The table lists the mean nearest-neighbour distance and formation energy of 7 crystals of four elements, calculated with MACE-MPA-0 in MACE.

```
crystal              mean nearest-neighbour distance (Å)  formation energy (eV/atom)
Sr2ZrHfO6 (P4/mbm)                                  2.20                      −3.472
Ba3ZrTi2O9 (Pmm2)                                   2.13                      −3.271
La2TiNiS6 (Fm-3m)                                   2.50                      −1.303
NbV2B2C (P-3m1)                                     2.16                      −0.451
ZrHfMoSi6 (P2)                                      2.59                      −0.437
PtRuSiGe (P4mm)                                     2.55                      −0.321
In2Au4Pd3Sb3 (P3m1)                                 2.75                      −0.030
```

Mean nearest-neighbour distance and formation energy mostly rise together: a larger mean nearest-neighbour distance usually means a higher formation energy. Counterexample: Sr2ZrHfO6 and Ba3ZrTi2O9. Mean nearest-neighbour distance: 2.20 Å and 2.13 Å. Formation energy: −3.472 eV/atom and −3.271 eV/atom. So Sr2ZrHfO6 has the larger mean nearest-neighbour distance and yet the lower formation energy. Of all entries, In2Au4Pd3Sb3 has the highest formation energy and Sr2ZrHfO6 the lowest: −0.030 eV/atom and −3.472 eV/atom. Of the crystals, 3 contain zirconium. Their mean formation energy is −2.393 eV/atom, against −0.526 eV/atom for the others.